Computed mean nearest-neighbour distance and ionisation energy for films that contain magnesium

For 19 films that contain magnesium, the mean nearest-neighbour distance and ionisation energy were calculated with PBEsol in the unnamed code and are given in the table.

| crystal | crystal structure | film | mean nearest-neighbour distance (Å) | ionisation energy (eV) |
|---|---|---|---|---|
| BaMgF4(010) | Cmc2_1 | 7.3 Å | 2.07 | 8.3 |
| Mg2SiSnN4(100) | I-4 | 11.8 Å | 1.87 | 5.3 |
| La2MgHfSeO5(11-20) | – | 11 Å, Se at the surface | 2.15 | 6.8 |
| Mg2Zn3TeSe4(11-20) | R3m | 4.1 Å | 2.43 | 5.8 |
| MgNiO3(0001) | R-3 | 18.0 Å | 1.88 | 7.1 |
| MgPbO3(11-20) | R3c | 5.4 Å | 2.06 | 6.8 |
| Mg2BrCl3(11-20) | P-6m2 | 10.8 Å | 2.43 | 6.6 |
| MgCdO2(10-10) | R-3m | 5.4 Å | 1.99 | 4.1 |
| MgTe(11-20) | NiAs type | 8.4 Å | 2.86 | 5.8 |
| Mg2SnS3(10-10) | P-3m1 | 13.1 Å | 2.50 | 4.1 |
| MgGeN2(100) | Pna2_1 | 8.3 Å | 1.85 | 4.9 |
| MgZn3O4(010) | Cm | 8.1 Å | 1.92 | 5.9 |
| MgGa2SiN4(100) | I-42m | 11.4 Å | 1.82 | 6.0 |
| MgCN2(11-20) | P6_3/mmc | 8.1 Å | 1.45 | 5.2 |
| Mg2CdSeS2(010) | Cmc2_1 | 10.7 Å | 2.43 | 6.2 |
| MgZn4O5(100) | I-4 | 7.2 Å | 1.91 | 6.0 |
| MgZn4Te5(11-20) | R3m | 4.3 Å | 2.58 | 5.4 |
| MgO(10-10) | P6_3/mmc | 15.1 Å | 2.00 | 5.3 |
| MgZn2CdS4(11-20) | P3m1 | 7.8 Å | 2.32 | 6.1 |

Of all entries, MgTe(11-20) has the largest mean nearest-neighbour distance (2.86 Å) and MgCN2(11-20) the smallest mean nearest-neighbour distance (1.45 Å). No clear trend links the ionisation energy to the mean nearest-neighbour distance here. With an ionisation energy of 5.8 eV, MgTe(11-20) is close to MgZn3O4(010) at 5.9 eV. The mean nearest-neighbour distance of MgTe(11-20), 2.86 Å, differs clearly from the 1.92 Å of MgZn3O4(010).